Worked example: volume per atom and density of crystals that contain nickel

The volume per atom and density of 11 crystals that contain nickel appear in the table that follows. They come from calculations with LDA, carried out in VASP. The mean atomic mass listed here is fixed by the formula and is not part of the computed data.

| crystal | structure | volume per atom (Å³) | density (g/cm³) | mean atomic mass (u) |
|---|---|---|---|---|
| Ni2Cu5Pt3 | P2/m | 12.1 | 14.041 | 102 |
| Ni5Pd2 | C2/m | 11.4 | 10.568 | 72 |
| Al7Ni3 | Im-3m | 14.0 | 4.317 | 36 |
| NiPdSn2 | Pmn2_1 | 17.3 | 9.659 | 101 |
| NiMoSi | half-Heusler | 13.9 | 7.282 | 61 |
| Ni2CuRh | Cmmm | 11.2 | 10.540 | 71 |
| CoNi2IrSi8 | C2/m | 13.2 | 6.201 | 49 |
| NiGe | CsCl type | 12.3 | 8.845 | 66 |
| NiIrSi2 | Pmn2_1 | 13.0 | 9.812 | 77 |
| Al4Ni3Ag | Im-3m | 12.4 | 6.545 | 49 |
| Y2Ni2SiTe | R3m | 18.8 | 6.627 | 75 |

The mean atomic mass and the density broadly rise together: the crystals with a higher mean atomic mass are, for the most part, those with a higher density. Compare NiPdSn2 with Ni5Pd2. The mean atomic mass of NiPdSn2 is higher (101 u against 72 u), while its density is lower (9.659 g/cm³ against 10.568 g/cm³). The lower density of NiPdSn2 compared with Ni5Pd2, despite its heavier atoms, comes from its larger volume per atom, 17.3 Å³ against 11.4 Å³. Density is mean atomic mass over volume per atom, so nothing more is needed to explain it.